## Comparing density of states near the Fermi level, formation energy and product of resistivity and mean free path across crystals of space group P-6m2

The following table covers 7 crystals of space group P-6m2. It shows their calculated density of states near the Fermi level, formation energy and product of resistivity and mean free path, obtained with PBEsol in the unnamed plane-wave code.

```
crystal  DOS within 0.2 eV of the Fermi level (states/eV per atom)  formation energy (eV/atom)  resistivity × mean free path (×10⁻¹⁶ Ω m²)
In2AuSn                                                        0.4                       -0.05                                       9.623
Au2PdSn                                                        0.5                        0.00                                      10.423
In3Ag                                                          0.4                        0.02                                       8.781
LaAlGe                                                         0.2                       -0.73                                      59.940
TiCu2Mo                                                        0.9                        0.22                                       7.609
NiCu3                                                          0.5                        0.01                                       7.231
Al3Ni                                                          0.4                       -0.19                                       9.792
```

Sorting the rows by formation energy reveals a pattern. Crystals whose formation energy is higher tend to have a product of resistivity and mean free path that is smaller, though not in every case. Au2PdSn and In2AuSn go against this tendency. Au2PdSn has the higher formation energy of the two (0.00 eV/atom and -0.05 eV/atom), but its product of resistivity and mean free path of 10.423 ×10⁻¹⁶ Ω m² is larger than that of In2AuSn, which is 9.623 ×10⁻¹⁶ Ω m². LaAlGe has the largest product of resistivity and mean free path in the table, 59.940 ×10⁻¹⁶ Ω m². At the other end, NiCu3 has the smallest product of resistivity and mean free path, 7.231 ×10⁻¹⁶ Ω m².